# Crystals with the cubic Laves structure: density, density of states near the Fermi level and mean nearest-neighbour distance

Below are density, density of states near the Fermi level and mean nearest-neighbour distance of 16 crystals with the cubic Laves structure. We calculated them with VASP at the r2SCAN level. Note on the mass column: these values come from the formulas, not from the calculations.

```
crystal,density (g/cm³),DOS within 0.2 eV of the Fermi level (states/eV per atom),mean atomic mass (u),mean nearest-neighbour distance (Å)
CaLi2,1.043,0.75,17.99,3.30
CaNi2,5.790,0.86,52.49,2.66
TiNi2,7.473,1.19,55.08,2.49
Fe2Ni,7.865,0.60,56.79,2.47
ZrNi2,8.382,0.92,69.54,2.59
Ca2La,2.740,2.46,73.02,3.81
MgCd2,6.257,0.26,83.04,3.02
LaNi2,8.725,0.55,85.43,2.73
LuNi2,11.253,0.58,97.45,2.62
HfNi2,12.194,0.56,98.63,2.56
TaZn2,11.819,0.37,103.90,2.64
HfNb2,10.223,1.85,121.43,2.91
Ru2W,14.600,1.23,128.66,2.64
NbW2,14.595,1.00,153.53,2.80
SrIr2,13.684,0.96,157.35,2.88
Au2Bi,15.479,0.22,200.97,3.00
```

We see no clear pattern between mean nearest-neighbour distance and density in this set. Ca2La has the largest mean nearest-neighbour distance here (3.81 Å). Fe2Ni has the smallest (2.47 Å).

In the series TiNi2 2.49 Å, ZrNi2 2.59 Å, HfNi2 2.56 Å, the mean nearest-neighbour distance shows no steady trend. CaNi2 has a mean nearest-neighbour distance of 2.66 Å and TaZn2 one of 2.64 Å. Their density values, 5.790 g/cm³ and 11.819 g/cm³, lie well apart.